In this round I calculated formation energy and minimum direct gap for 13 crystals of space group Pmn2_1 using GPAW with PBE, and I list the values here. I list the mean atomic mass for reference. It comes from the chemical formula, not from the calculations.

\begin{tabular}{lrrr}
\hline
crystal & mean atomic mass (u) & formation energy (eV/atom) & minimum direct gap (eV) \\
\hline
FePCl & 41 & -0.36 & 0.676 \\
CdHgS2 & 94 & -0.42 & 0.288 \\
RuAsP & 69 & -0.49 & 0.866 \\
SrCaH4 & 22 & -0.53 & 3.754 \\
Al2AsP & 40 & -0.55 & 1.425 \\
TaNbS5 & 62 & -0.72 & 0.947 \\
InHO2 & 37 & -1.37 & 1.761 \\
TiCO4 & 21 & -1.44 & 0.745 \\
WSnO5 & 55 & -1.78 & 1.257 \\
HfNF & 70 & -2.38 & 2.751 \\
ZrGeO4 & 38 & -2.45 & 1.768 \\
HfSnO4 & 60 & -2.54 & 2.110 \\
BaSrF4 & 50 & -3.83 & 6.861 \\
\hline
\end{tabular}

Broadly, a crystal with a higher formation energy has a smaller minimum direct gap in these results. I note an exception in SrCaH4 compared with WSnO5: its formation energy is higher (-0.53 eV/atom versus -1.78 eV/atom), while its minimum direct gap is larger (3.754 eV versus 1.257 eV). Of the crystals in the table, FePCl has the highest formation energy (-0.36 eV/atom) and BaSrF4 the lowest formation energy (-3.83 eV/atom). Among the crystals that contain phosphorus, 3 in all, the formation energy averages -0.47 eV/atom, against -1.75 eV/atom for the others.